Crystals that contain zirconium compared by formation energies

The formation energies of 12 crystals that contain zirconium were calculated with VASP 6.6.1 at the PBE level and are collected in the table. Unlike the other columns, the mean atomic mass comes straight from the formula rather than from the calculations.

\begin{tabular}{lrrr}
\hline
crystal & structure & mean atomic mass (u) & formation energy (eV/atom) \\
\hline
Zr9Cr3ReC & P6\_3/mmc & 84 & -0.07 \\
Zr9CoW3Mo & P6\_3/mmc & 109 & -0.11 \\
Zr3Tl3Co2Rh & P-62c & 123 & -0.14 \\
ZrSi7C8 & R3m & 24 & -0.17 \\
ZrBe5 & P6/mmm & 23 & -0.24 \\
Zr3TaC4 & P-6m2 & 63 & -0.62 \\
Zr2GaSi3 & C2/m & 56 & -0.64 \\
Zr3S & P6\_322 & 76 & -0.76 \\
ZrTaIr2Si2 & Pmn2\_1 & 119 & -0.96 \\
ZrWSb2O2 & Cm & 92 & -1.01 \\
Zr2TiNbN4 & C2/m & 47 & -1.55 \\
ZrHfSi2O8 & P-4m2 & 38 & -2.59 \\
\hline
\end{tabular}

The formation energy ranges from −2.59 eV/atom for ZrHfSi2O8 to −0.07 eV/atom for Zr9Cr3ReC. Knowing the mean atomic mass of a crystal here says little about its formation energy.